## A survey of distance to the site's neighbours and substitution energy in point defects in crystals that contain selenium

The table below lists the distance to the site's neighbours and substitution energy of 9 point defects in crystals that contain selenium, all calculated with PET-MAD-S 1.6 in UPET.

```
crystal      crystal structure                             defect  mean distance to neighbours (Å)  substitution energy (eV)
Pb2SeS                    Pmmn         As-doped, cell of 32 atoms                            2.998                     1.376
Cd3Hg3Se5S                P3m1         Br-doped, cell of 36 atoms                            2.934                    -0.309
Se                       Pm-3m          S-doped, cell of 64 atoms                            2.801                     0.663
ZrSnSe4                      –  Sb-doped, sheet, cell of 36 atoms                            2.721                     0.550
MgSe                 rock salt         As-doped, cell of 32 atoms                            2.672                     2.587
ZnCdTeSe                    Cm         Ga-doped, cell of 24 atoms                            2.615                     0.684
Ga2Se3                      Cc         Cl-doped, cell of 50 atoms                            2.574                     0.035
As2Se3                       –   S-doped, sheet, cell of 30 atoms                            2.484                    -0.060
Mg2Cd4TeSe5               P3m1         Be-doped, cell of 48 atoms                            2.406                     1.791
```

The substitution energy does not follow the distance to the site's neighbours in any recognisable way across this set. The distance to the site's neighbours is largest for As-doped Pb2SeS (2.998 Å) and smallest for Be-doped Mg2Cd4TeSe5 (2.406 Å).

The energies listed are for neutral defects, where atoms are exchanged with the pure elements.